### Computed density and volume per atom of crystals of space group R-3

Here we have 7 crystals of space group R-3, and the table gives their density and volume per atom as we calculate them with MACE-MPA-0 in MACE.

```
crystal    density (g/cm³)  volume per atom (Å³)
TiAlBi2O6              8.2                11.892
La2MgSiO6              6.3                11.309
CaCdC2O6               3.7                12.361
KAsF6                  3.0                15.987
CdTiO3                 5.6                12.246
CaLa2TiO6              5.5                13.890
MgNi4S6                4.5                15.014
```

The density runs from 3.0 g/cm³ for KAsF6 up to 8.2 g/cm³ for TiAlBi2O6. If we compare any two crystals, the one with the larger volume per atom most often has the lower density.

Not every pair follows it. TiAlBi2O6 has a volume per atom of 11.892 Å³ and La2MgSiO6 one of 11.309 Å³, but the density of TiAlBi2O6 is 8.2 g/cm³, which is higher than the 6.3 g/cm³ of La2MgSiO6. The mean atomic mass settles it: 59 u for TiAlBi2O6 and 43 u for La2MgSiO6. Density divides that mass by the volume per atom, so even with more room per atom, TiAlBi2O6 ends up the denser of the two. The 3 crystals that contain titanium have a mean density of 6.4 g/cm³, and the others have one of 4.4 g/cm³.